For this table we took 7 crystals that contain aluminium and ran LDA calculations in SIESTA 5.4.2 to get their density of states near the Fermi level and maximum atomic spin moment. The mean atomic mass in the table was not a calculated result. It followed directly from the formula.

| crystal | mean atomic mass (u) | DOS within 0.2 eV of the Fermi level (states/eV per atom) | max. spin moment of an atom (μB) |
|---|---|---|---|
| MnAlBi2O6 (I4/m) | 59.6 | 0.136 | 3.295 |
| AlRuBi2O6 (I4/m) | 64.2 | 0.502 | 0.624 |
| MnAl2 (P4/mmm) | 36.3 | 0.787 | 0.369 |
| AlCo (Cm) | 43.0 | 0.834 | 0.020 |
| AlFeRe2 (Pmmm) | 113.8 | 0.940 | 0.001 |
| AlCo (R-3m) | 43.0 | 0.991 | 0.000 |
| AlCoCu (half-Heusler) | 49.8 | 0.802 | 0.000 |

When we lined up maximum atomic spin moment against density of states near the Fermi level, the crystals with a larger maximum atomic spin moment mostly had a lower density of states near the Fermi level, though not in every case. Take AlFeRe2 and AlCoCu. AlFeRe2 had a larger maximum atomic spin moment (0.001 μB vs. 0.000 μB) but a higher density of states near the Fermi level (0.940 states/eV per atom vs. 0.802 states/eV per atom), which went against the trend.

The 3 crystals that contain cobalt had a mean density of states near the Fermi level of 0.876 states/eV per atom, compared with 0.591 states/eV per atom for the others. Of all the crystals, AlCo (R-3m) had the highest density of states near the Fermi level, 0.991 states/eV per atom, and MnAlBi2O6 had the lowest density of states near the Fermi level, 0.136 states/eV per atom.